Elastic constant C13, lattice parameter a, elastic constant C33 and elastic constant C44 of crystals of space group P31m that contain arsenic

The table below lists the elastic constant C13, lattice parameter a, elastic constant C33 and elastic constant C44 of 8 crystals of space group P31m that contain arsenic, all calculated with r2SCAN in the unnamed plane-wave code.

| crystal | C13 (GPa) | a (Å) | C33 (GPa) | C44 (GPa) |
|---|---|---|---|---|
| In6AsN5 | 76.87 | 6.35 | 206.4 | 42.06 |
| AlGa2In3As6 | 31.01 | 7.19 | 138.9 | 28.96 |
| Al3Ga2InAs6 | 32.05 | 7.02 | 153.4 | 34.05 |
| GaIn5As6 | 30.26 | 7.37 | 121.5 | 25.20 |
| Al5GaAs6 | 33.93 | 6.93 | 161.4 | 36.21 |
| Sc6AsN5 | 105.71 | 6.36 | 126.2 | 62.50 |
| Rb3As5O9 | 7.90 | 8.43 | 26.5 | 4.00 |
| Al6AsN5 | 86.86 | 5.64 | 343.1 | 94.93 |

Between Al6AsN5, at 5.64 Å, and Rb3As5O9, at 8.43 Å, lie the lattice parameters a of all the other crystals. The table shows an opposing tendency: a higher elastic constant C44 usually goes with a smaller lattice parameter a. The trend does not hold for Sc6AsN5 and In6AsN5. The elastic constant C44 of Sc6AsN5 (62.50 GPa) exceeds that of In6AsN5 (42.06 GPa), while the lattice parameter a of Sc6AsN5 (6.36 Å) is larger than the 6.35 Å of In6AsN5. On average, the lattice parameter a comes to 6.12 Å for the 3 crystals that contain nitrogen and to 7.39 Å for the rest.